In what follows, 21 crystals that contain oxygen are compared by their density, mean nearest-neighbour distance and band gap, all calculated with PBE in VASP 6.6.1.

<table>
<tr><th>crystal</th><th>structure</th><th>density (g/cm³)</th><th>mean nearest-neighbour distance (Å)</th><th>band gap (eV)</th></tr>
<tr><td>Ba6Sr6Pb4SO3</td><td>Fmm2</td><td>5.578</td><td>2.886</td><td>0.000</td></tr>
<tr><td>Li4SiO4</td><td>Cmcm</td><td>2.397</td><td>1.789</td><td>5.314</td></tr>
<tr><td>In3Cu5O4</td><td>Cm</td><td>6.069</td><td>1.946</td><td>0.000</td></tr>
<tr><td>LuAgO2</td><td>R-3m</td><td>9.176</td><td>2.346</td><td>0.731</td></tr>
<tr><td>Si2Sb2O</td><td>I4/mmm</td><td>3.830</td><td>2.081</td><td>0.000</td></tr>
<tr><td>V2Te2O9</td><td>Fdd2</td><td>4.547</td><td>1.791</td><td>2.228</td></tr>
<tr><td>Li4NbO4</td><td>I4/m</td><td>3.139</td><td>1.944</td><td>0.000</td></tr>
<tr><td>Hf4TiSiGeSnO16</td><td>Pmmm</td><td>7.457</td><td>1.945</td><td>1.711</td></tr>
<tr><td>Si2CSO</td><td>Cc</td><td>2.400</td><td>1.790</td><td>2.675</td></tr>
<tr><td>RuPbO3</td><td>Imma</td><td>9.358</td><td>2.120</td><td>0.000</td></tr>
<tr><td>SrCaTiSnO6</td><td>I-4</td><td>5.143</td><td>2.095</td><td>2.842</td></tr>
<tr><td>Zr2HfNbO8</td><td>I-4</td><td>7.080</td><td>2.032</td><td>0.000</td></tr>
<tr><td>SrCaAl2O6</td><td>P4/mmm</td><td>4.219</td><td>2.052</td><td>0.000</td></tr>
<tr><td>Cs2INO8</td><td>I-4m2</td><td>3.406</td><td>1.860</td><td>0.000</td></tr>
<tr><td>La2MgMoO6</td><td>R-3</td><td>6.418</td><td>2.109</td><td>0.000</td></tr>
<tr><td>Ca6SnPbO2</td><td>Fm-3m</td><td>4.320</td><td>2.633</td><td>0.000</td></tr>
<tr><td>LiScCu2O4</td><td>P4/mmm</td><td>4.789</td><td>2.027</td><td>0.000</td></tr>
<tr><td>RbInSiO4</td><td>P6_3</td><td>3.859</td><td>1.903</td><td>2.791</td></tr>
<tr><td>Y2ScInO6</td><td>R3</td><td>5.303</td><td>2.144</td><td>3.702</td></tr>
<tr><td>Ag2Au2SeO</td><td>Amm2</td><td>8.879</td><td>2.263</td><td>0.000</td></tr>
<tr><td>Li4AlGa3O8</td><td>C2</td><td>3.573</td><td>1.858</td><td>3.452</td></tr>
</table>

Between Li4SiO4 and Ba6Sr6Pb4SO3 lies the full spread in mean nearest-neighbour distance, from 1.789 Å to 2.886 Å. Broadly, the density and the mean nearest-neighbour distance move in the same direction: the higher the one, the larger the other, with some exceptions.

One exception is Hf4TiSiGeSnO16: its density is higher than that of Ca6SnPbO2 (7.457 g/cm³ against 4.320 g/cm³), yet its mean nearest-neighbour distance, 1.945 Å, is smaller than that of Ca6SnPbO2, 2.633 Å. RuPbO3 and Ba6Sr6Pb4SO3 likewise run against the tendency, since RuPbO3 combines a higher density (9.358 g/cm³ versus 5.578 g/cm³ for Ba6Sr6Pb4SO3) with a mean nearest-neighbour distance of 2.120 Å, which is smaller than the 2.886 Å found for Ba6Sr6Pb4SO3.